Table of Debye temperature and Grüneisen parameter for crystals that contain carbon

This table covers 11 crystals that contain carbon. Its columns give the Debye temperature and Grüneisen parameter. The numbers come from PET-OMAD-S calculations run in UPET 0.3.1.

```json
[
  {"crystal": "Ti4C3N (Pm-3m)", "elastic Debye temperature (K)": 880.97, "Grüneisen parameter at 300 K": 1.5},
  {"crystal": "ZrTi3C4 (Pm-3m)", "elastic Debye temperature (K)": 764.67, "Grüneisen parameter at 300 K": 1.3},
  {"crystal": "Zr2TiC3 (I4/mmm)", "elastic Debye temperature (K)": 715.62, "Grüneisen parameter at 300 K": 1.9},
  {"crystal": "TiSiC2 (P3m1)", "elastic Debye temperature (K)": 690.99, "Grüneisen parameter at 300 K": 0.6},
  {"crystal": "Zr4C3N (Pm-3m)", "elastic Debye temperature (K)": 669.89, "Grüneisen parameter at 300 K": 1.6},
  {"crystal": "Zr2CN (P4/mmm)", "elastic Debye temperature (K)": 664.51, "Grüneisen parameter at 300 K": 1.6},
  {"crystal": "TaNbC2 (R-3m)", "elastic Debye temperature (K)": 533.49, "Grüneisen parameter at 300 K": 2.1},
  {"crystal": "ZrTa3C4 (Pm-3m)", "elastic Debye temperature (K)": 523.07, "Grüneisen parameter at 300 K": 1.8},
  {"crystal": "Hf4C3N (Pm-3m)", "elastic Debye temperature (K)": 518.76, "Grüneisen parameter at 300 K": 1.7},
  {"crystal": "HfTaC2 (R-3m)", "elastic Debye temperature (K)": 513.32, "Grüneisen parameter at 300 K": 1.7},
  {"crystal": "Si4Ge3C (P-43m)", "elastic Debye temperature (K)": 447.56, "Grüneisen parameter at 300 K": 0.7}
]
```

Let us start with the Grüneisen parameter. TaNbC2 has the largest Grüneisen parameter in the table, at 2.1. TiSiC2 has the smallest, at 0.6. We looked for a connection between the Debye temperature and the Grüneisen parameter. In this table, none is clearly visible. Here one element moves down its group: Ti4C3N 1.5, Zr4C3N 1.6, Hf4C3N 1.7. The Grüneisen parameter becomes larger with every step.